# Computed values of change in volume per atom, maximum gap near the Fermi level and distance to the site's neighbours for point defects in crystals that contain selenium

The table below lists the change in volume per atom, maximum gap near the Fermi level and distance to the site's neighbours of 8 point defects in crystals that contain selenium, all of which I calculated with PBE+D3(BJ) in VASP.

```json
[
  {"crystal": "SiSe2", "crystal structure": "Ibam", "defect": "6.25% Cl", "change in volume (%)": -1.4, "max. gap near the Fermi level (eV)": 1.2, "mean distance to neighbours (Å)": 2.34},
  {"crystal": "WMoSe4", "crystal structure": "Pmma", "defect": "S-doped, cell of 24 atoms", "change in volume (%)": -0.7, "max. gap near the Fermi level (eV)": 0.8, "mean distance to neighbours (Å)": 2.41},
  {"crystal": "WSeS", "crystal structure": "P3m1", "defect": "Ta-doped, cell of 36 atoms", "change in volume (%)": 0.0, "max. gap near the Fermi level (eV)": 0.5, "mean distance to neighbours (Å)": 2.45},
  {"crystal": "GaInTeSe", "crystal structure": "P-6m2", "defect": "12.5% Si", "change in volume (%)": -0.2, "max. gap near the Fermi level (eV)": 0.2, "mean distance to neighbours (Å)": 2.57},
  {"crystal": "GaInSeS", "crystal structure": "R3m", "defect": "I-doped, cell of 28 atoms", "change in volume (%)": 2.3, "max. gap near the Fermi level (eV)": 0.7, "mean distance to neighbours (Å)": 2.83},
  {"crystal": "Mo2SeS3", "crystal structure": "P3m1", "defect": "8.33% Sb", "change in volume (%)": 1.1, "max. gap near the Fermi level (eV)": 0.4, "mean distance to neighbours (Å)": 2.72},
  {"crystal": "Ga4SeS3", "crystal structure": "P3m1", "defect": "I-doped, −2.4% biaxial strain in the (0001) plane, cell of 32 atoms", "change in volume (%)": 0.1, "max. gap near the Fermi level (eV)": 1.3, "mean distance to neighbours (Å)": 2.75},
  {"crystal": "MoTeSe", "crystal structure": "P6_3mc", "defect": "Sb-doped, +1% biaxial strain in the (0001) plane, cell of 24 atoms", "change in volume (%)": -1.1, "max. gap near the Fermi level (eV)": 0.2, "mean distance to neighbours (Å)": 2.72}
]
```

Comparing the distance to the site's neighbours with the maximum gap near the Fermi level, I did not see a consistent pattern in these crystals.